### Computed bulk modulus and elastic constant C11 for crystals that contain aluminium

Using SevenNet at the SevenNet-l3i5 level, I obtained the bulk modulus and elastic constant C11 of 20 crystals that contain aluminium, as listed below.

| crystal | structure | bulk modulus (GPa) | C11 (GPa) |
|---|---|---|---|
| AlIn3Bi4 | P-43m | 32.9 | 41.1 |
| AlInBiAs | R3m | 40.7 | 59.3 |
| Mg2Al5 | I4/mmm | 56.9 | 70.0 |
| Sc2ZnAl | P4/mmm | 81.1 | 102.9 |
| Al6CoNiRu | P3m1 | 102.0 | 121.8 |
| TiAlBi2O6 | R3 | 102.4 | 180.8 |
| TaAl10W | P312 | 125.9 | 173.0 |
| AlGaHg2O4 | P-3m1 | 128.5 | 227.5 |
| YAlO3 | R3 | 130.6 | 261.9 |
| Sr2MnAlO6 | P4/mmm | 139.6 | 231.9 |
| Sc2AlBiO6 | R3 | 142.4 | 267.4 |
| AlGaIn2N4 | P3m1 | 144.9 | 238.3 |
| AlInCu2O4 | P-3m1 | 147.6 | 188.2 |
| ScAl3O6 | R-3 | 175.8 | 391.6 |
| Sc3AlO6 | R3 | 177.5 | 318.6 |
| TiAlWMo | F-43m | 187.9 | 218.9 |
| La2AlRuO6 | P4/mmm | 189.8 | 247.6 |
| CrAlFe2 | Heusler | 197.8 | 247.6 |
| NbAlN2 | P-6 | 219.8 | 322.9 |
| VAl3O6 | R-3 | 224.0 | 383.3 |

In most cases, the crystal with the higher elastic constant C11 also has the higher bulk modulus. I note an exception in YAlO3 and TiAlWMo: YAlO3 has the higher elastic constant C11 (261.9 GPa, against 218.9 GPa for TiAlWMo), while its bulk modulus of 130.6 GPa is lower than the 187.9 GPa of TiAlWMo. Averaged over the 4 crystals that contain bismuth, the bulk modulus is 79.6 GPa. The remaining crystals average 151.9 GPa. The bulk modulus is highest for VAl3O6, with 224.0 GPa, and lowest for AlIn3Bi4, with 32.9 GPa.